Table of volume per atom, maximum atomic spin moment and formation energy for crystals that contain hafnium

We calculated the volume per atom, maximum atomic spin moment and formation energy of 12 crystals that contain hafnium with PBE, using VASP 6.6.1, and list them in the following table. The mean atomic mass was obtained from the formula of each crystal, not calculated.

| crystal | volume per atom (Å³) | max. spin moment of an atom (μB) | formation energy (eV/atom) | mean atomic mass (u) |
|---|---|---|---|---|
| HfTi2VO8 (Cmm2) | 11.0 | 0.9 | −2.952 | 38 |
| ZrHfCrN3 (P3m1) | 10.8 | 2.1 | −1.303 | 61 |
| ZrHfMn2Si2 (P-62m) | 15.4 | 1.9 | −0.685 | 73 |
| Hf2VRu3As3 (Ima2) | 15.8 | 1.3 | −0.615 | 104 |
| Hf3Fe2Ge3 (Cmcm) | 16.2 | 0.0 | −0.550 | 108 |
| Hf2Mn4Si3Ge (Pma2) | 13.8 | 2.0 | −0.546 | 73 |
| MgHfFe2Pt2 (Imm2) | 15.8 | 2.4 | −0.538 | 117 |
| Hf3Mn2AlC5 (P6_3/mmc) | 11.4 | 1.3 | −0.467 | 67 |
| Hf5NiSn3 (P6_3/mcm) | 20.5 | 0.0 | −0.420 | 145 |
| HfCr2P12 (C2/c) | 16.0 | 1.1 | −0.377 | 44 |
| Hf2Ta2Cr3Mo5 (P6_3/mmc) | 16.4 | 0.0 | −0.057 | 113 |
| Hf6V7Ni (P6_3/mmc) | 17.3 | 0.0 | 0.072 | 106 |

Hf6V7Ni has the highest formation energy (0.072 eV/atom) and HfTi2VO8 the lowest formation energy (−2.952 eV/atom). A larger volume per atom mostly goes with a higher formation energy, though not in every case. Hf2VRu3As3 runs against this trend: its volume per atom is larger than that of Hf3Mn2AlC5 (15.8 Å³ against 11.4 Å³), yet its formation energy is lower (−0.615 eV/atom against −0.467 eV/atom).